Minimum direct gaps of crystals of two elements

For 14 crystals of two elements, the table reports the minimum direct gaps. These are calculated values: Quantum ESPRESSO 7.5 was used with HSE06 throughout. The geometries were not relaxed with the method used for the values here, but with r2SCAN+D3(BJ). The column with the mean atomic mass is derived from the formula of each crystal rather than calculated.

```
crystal            mean atomic mass (u)  minimum direct gap (eV)
H2O (P4_2nm)                        6.0                    7.666
VO4 (C2/c)                         23.0                    2.309
BeCl2 (CdI2 type)                  26.6                    7.749
SiP (Cmc2_1)                       29.5                    1.994
VS4 (C2/c)                         35.8                    1.613
TiS3 (P2_1/m)                      36.0                    1.116
ZrCl4 (P2/c)                       46.6                    4.827
ZrS2 (CdI2 type)                   51.8                    2.361
MoS2 (P6_3/mmc)                    53.4                    2.206
CdCl2 (R-3m)                       61.1                    4.860
SiBr3 (C2/m)                       66.9                    5.126
SiBr4 (P2_1/c)                     69.5                    5.392
TiBr4 (C2/c)                       73.5                    2.830
HgI2 (P4_2/nmc)                   151.5                    1.969
```

The mean atomic mass does not follow the minimum direct gap in any clear way here. BeCl2 has the largest minimum direct gap in this set, 7.749 eV, while TiS3 has the smallest, 1.116 eV. SiP and HgI2 are a useful pair to compare. Their minimum direct gap is nearly equal, 1.994 eV and 1.969 eV, while the mean atomic mass differs clearly, 29.5 u and 151.5 u. Averaged over the 3 crystals that contain chlorine, the minimum direct gap is 5.812 eV. For the remaining crystals the mean is 3.144 eV.